### Band gap and mean nearest-neighbour distance for a set of single layers

The following values of band gap and mean nearest-neighbour distance were calculated for 12 single layers with LDA, using SIESTA 5.4.2.

```
crystal       band gap (eV)  mean nearest-neighbour distance (Å)
Tl2S                   1.19                                2.861
NaSbTeSe               0.32                                2.763
MgBr2                  5.13                                2.654
TiGePTe2               0.00                                2.645
HfSnSe2S2              0.00                                2.555
TiSnSe3S               0.00                                2.518
Al4Ga2Te3Se3           1.60                                2.511
GaIn2Se3               1.86                                2.507
Ga6Te3Se2S             1.63                                2.456
ReSeS                  0.00                                2.437
ZrBrN                  1.70                                2.322
MoBiN3                 0.00                                1.962
```

At 2.861 Å, the mean nearest-neighbour distance of Tl2S is the largest in the set. That of MoBiN3, 1.962 Å, is the smallest. The mean nearest-neighbour distance varies without clear dependence on the band gap in this table.